For 8 point defects in crystals that contain aluminium, the distance to the site's neighbours, density of states near the Fermi level and change in volume per atom were calculated with PBEsol using GPAW, and the results are collected in the table.

| crystal | crystal structure | defect | mean distance to neighbours (Å) | DOS within 0.4 eV of the Fermi level (states/eV per atom) | change in volume (%) |
|---|---|---|---|---|---|
| Al4Cu | I4/mmm | Ga-doped, cell of 25 atoms | 2.8563 | 0.32 | 0.334 |
| TiAl3 | I4/mmm | Ge-doped, cell of 36 atoms | 2.8182 | 0.41 | −0.288 |
| Al3Cu3AgPt5 | P2/m | 20% Au | 2.7540 | 0.28 | 1.780 |
| Hf3Nb2Al3 | P6_3/mcm | Mo-doped, cell of 32 atoms | 2.7029 | 0.70 | −0.587 |
| Al2Cu | I4/mcm | 25% Ti | 2.6585 | 0.44 | 5.882 |
| AlFe3H | Pm-3m | 14.3% Cd | 2.6441 | 0.71 | 1.595 |
| AlRu | CsCl type | Ir-doped, cell of 32 atoms | 2.5924 | 0.70 | 0.034 |
| Al3InNi4 | Im-3m | Sn-doped, cell of 32 atoms | 2.5242 | 0.45 | 0.042 |

On the whole, the density of states near the Fermi level was lower where the distance to the site's neighbours was larger, although the tendency was not strict. The tendency did not hold for AlFe3H with 14.3% Cd and Sn-doped Al3InNi4. Although the distance to the site's neighbours of AlFe3H with 14.3% Cd was larger (2.6441 Å, compared with 2.5242 Å), its density of states near the Fermi level came out higher (0.71 states/eV per atom, compared with 0.45 states/eV per atom). The largest distance to the site's neighbours in the table was found for Ga-doped Al4Cu (2.8563 Å), the smallest distance to the site's neighbours for Sn-doped Al3InNi4 (2.5242 Å). Averaged over the 3 crystals that contain copper, the distance to the site's neighbours was 2.7563 Å. For the other crystals, the mean was 2.6564 Å.